### Calculated density of states near the Fermi level, surface energy and work function of films with (10-11) faces

The following table contains the calculated density of states near the Fermi level, surface energy and work function for 9 films with (10-11) faces. All values were obtained with PBEsol in GPAW.

| crystal | crystal structure | film | DOS within 0.2 eV of the Fermi level (states/eV per atom) | surface energy (J/m²) | work function (eV) |
|---|---|---|---|---|---|
| SnP3(10-11) | R-3m | 5.4 Å | 0.265 | 0.4 | 4.10 |
| Li3Al2(10-11) | R-3m | 11.1 Å | 0.303 | 0.9 | 3.28 |
| BaSi2(10-11) | CdI2 type | 11.6 Å | 0.479 | 0.6 | 3.21 |
| SrIn2(10-11) | P6_3/mmc | 7.6 Å | 0.808 | 0.9 | 3.51 |
| PtTe(10-11) | R-3m | 13.5 Å | 0.543 | 0.9 | 4.82 |
| Co6Ir(10-11) | R-3 | 8.3 Å | 1.324 | 2.9 | 4.49 |
| Ba2N(10-11) | R-3m | 13.4 Å | 0.577 | 0.3 | 2.09 |
| Ti2O3(10-11) | R-3c | 6.3 Å | 0.417 | 1.8 | 3.81 |
| TaN(10-11) | P-62m | 7.3 Å | 0.451 | 2.7 | 4.16 |

The highest density of states near the Fermi level in the set belonged to Co6Ir(10-11), at 1.324 states/eV per atom, while SnP3(10-11) had the lowest density of states near the Fermi level, at 0.265 states/eV per atom. In this set of crystals, the surface energy varied without any apparent dependence on the density of states near the Fermi level.